Formation energy, density, volume per atom and band gap across crystals that contain aluminium

Below are 6 crystals that contain aluminium with their formation energy, density, volume per atom and band gap, all computed at the r2SCAN level using VASP 6.6.1.

```
crystal	structure	formation energy (eV/atom)	density (g/cm³)	volume per atom (Å³)	band gap (eV)
TaAl	P3m1	-0.04	10.017	17.24	0.000
AlCuAgPt	Pmmm	-0.37	11.344	14.40	0.000
HfNbAlC	P-6m2	-0.71	8.320	15.49	0.000
TiAl3Ru4	Im-3m	-0.79	8.163	13.56	0.000
Al2GaB3P6	P3m1	-0.28	2.981	15.88	0.690
Cr2AlSi	P6_3/mmc	0.17	5.359	12.32	0.000
```

Of all entries, AlCuAgPt has the highest density, at 11.344 g/cm³, and Al2GaB3P6 the lowest, at 2.981 g/cm³. Across the table, band gap and density mostly move in opposite directions, a larger band gap usually meaning a lower density. Some of these crystals exist only on paper, and calculations like these cannot tell which ones can be made.